## The minimum direct gap, effective hole mass and effective electron mass of crystals of three elements

The following table gathers calculated minimum direct gap, effective hole mass and effective electron mass for 8 crystals of three elements. The calculations were performed in CP2K 2026.2 at the LDA level.

| crystal | structure | minimum direct gap (eV) | hole mass (mₑ) | electron mass (mₑ) |
|---|---|---|---|---|
| CdSn3O4 | C2/m | 1.10 | 1.14 | 0.5 |
| ScAlN2 | P4/mmm | 0.49 | 0.29 | 0.2 |
| PbZrO3 | Amm2 | 2.76 | 0.54 | 0.3 |
| Ga3InS4 | P3m1 | 1.19 | 0.33 | 0.2 |
| Al4GaP5 | R3m | 2.11 | 0.31 | 0.3 |
| GaInSe2 | P-6m2 | 0.40 | 0.14 | 0.1 |
| Al3GaO6 | Cm | 3.97 | 3.87 | 0.4 |
| ScAlN2 | R-3m | 2.45 | 0.49 | 0.3 |

The minimum direct gap ranges from 0.40 eV for GaInSe2 to 3.97 eV for Al3GaO6. A larger minimum direct gap tends to accompany a larger effective hole mass in this table. The tendency does not hold for Al4GaP5 and CdSn3O4. Although the minimum direct gap of Al4GaP5 is larger (2.11 eV as against 1.10 eV), its effective hole mass of 0.31 mₑ is smaller than the 1.14 mₑ of CdSn3O4. For the other crystals the mean minimum direct gap is 1.33 eV, while for the 3 that contain oxygen it is 2.61 eV.